For 8 crystals that contain antimony, the table lists formation energies. These are calculated values, obtained with vdW-DF-cx in SIESTA. Unlike the other values, the mean atomic mass does not depend on the calculations, only on the formula.

```
crystal	mean atomic mass (u)	formation energy (eV/atom)
Al4SbAs2P (R3m)	51.3	-0.3921
GaIn2Sb2As (C2/m)	103.0	-0.0105
GeSb2Te3Se (R3m)	111.1	-0.1515
KCdSb (P4/nmm)	91.1	-0.4403
RbCdSb (P4/nmm)	106.5	-0.4554
CsCdSb (P4/nmm)	122.4	-0.5216
NaCdSb (P4/nmm)	85.7	-0.3187
GeSnSb4Te8 (C2/m)	121.4	-0.1625
```

Comparing mean atomic mass with formation energy across these crystals, I find no recognisable pattern. The formation energy is highest for GaIn2Sb2As, at −0.0105 eV/atom, and lowest for CsCdSb, at −0.5216 eV/atom.